Substitution energy and change in volume per atom for a set of point defects in crystals that contain palladium

This table holds 10 point defects in crystals that contain palladium. For each one it gives the substitution energy and change in volume per atom, as calculated with r2SCAN in the unnamed plane-wave code.

```
crystal     crystal structure                      defect  substitution energy (eV)  change in volume (%)
PdSe2                    Pa-3  In-doped, cell of 24 atoms                     -0.07                 3.243
CuPd                CsCl type  Sn-doped, cell of 32 atoms                     -1.83                 1.815
SrPdP                P6_3/mmc  As-doped, cell of 24 atoms                      0.12                 0.969
NiPdSiGe                 P2_1  Cu-doped, cell of 32 atoms                      0.94                 0.936
Ti2Pd                  I4/mmm  Ag-doped, cell of 27 atoms                      1.53                 0.800
Pd2Si                   P-62m  Au-doped, cell of 27 atoms                      1.17                 0.778
CuPdSi2Ge2                R3m  Ga-doped, cell of 24 atoms                     -0.76                 0.293
AlPd                    P2_13  Ga-doped, cell of 32 atoms                      0.56                 0.122
Pd3Se4               I4_1/amd  Cl-doped, cell of 28 atoms                     -0.07                 0.088
MnPd                CsCl type  Ni-doped, cell of 32 atoms                      0.88                -1.026
```

The change in volume per atom ranges from -1.026 % for Ni-doped MnPd to 3.243 % for In-doped PdSe2. For these crystals, the change in volume per atom and the substitution energy do not seem to be related. We treat the defects as neutral. Atoms are exchanged with the pure elements in the energies given.